## Table of density, minimum direct gap and volume per atom for crystals that contain ruthenium

The table covers 9 crystals that contain ruthenium. Their density, minimum direct gap and volume per atom were obtained from calculations with LDA in GPAW. Unlike the other columns, the mean atomic mass does not come from the calculations but from the formula.

| crystal | structure | density (g/cm³) | mean atomic mass (u) | minimum direct gap (eV) | volume per atom (Å³) |
|---|---|---|---|---|---|
| TaRuSb | half-Heusler | 11.97 | 134.6 | 1.76 | 18.675 |
| NbRuAs | half-Heusler | 8.88 | 89.6 | 1.47 | 16.753 |
| RuAs2 | Pnnm | 8.55 | 83.6 | 0.79 | 16.246 |
| Ga3Ru | P4_2/mnm | 7.62 | 77.6 | 0.71 | 16.891 |
| RuAsS | P2_1/c | 7.38 | 69.4 | 1.34 | 15.611 |
| ZrAl2Ru | F-43m | 6.68 | 61.6 | 0.31 | 15.307 |
| RuS2 | Pa-3 | 6.44 | 55.1 | 0.71 | 14.202 |
| TiAl2Ru | F-43m | 6.09 | 50.7 | 0.50 | 13.830 |
| Fe3RuC4 | R3 | 7.66 | 39.6 | 0.47 | 8.578 |

The mean atomic mass follows the volume per atom in most cases: a larger volume per atom, a higher mean atomic mass. Compare Ga3Ru and NbRuAs: volume per atom 16.891 Å³ and 16.753 Å³, mean atomic mass 77.6 u and 89.6 u. Despite the larger volume per atom, Ga3Ru has the lower mean atomic mass. TaRuSb marks the upper end of the volume per atom range with 18.675 Å³, and Fe3RuC4 the lower end with 8.578 Å³.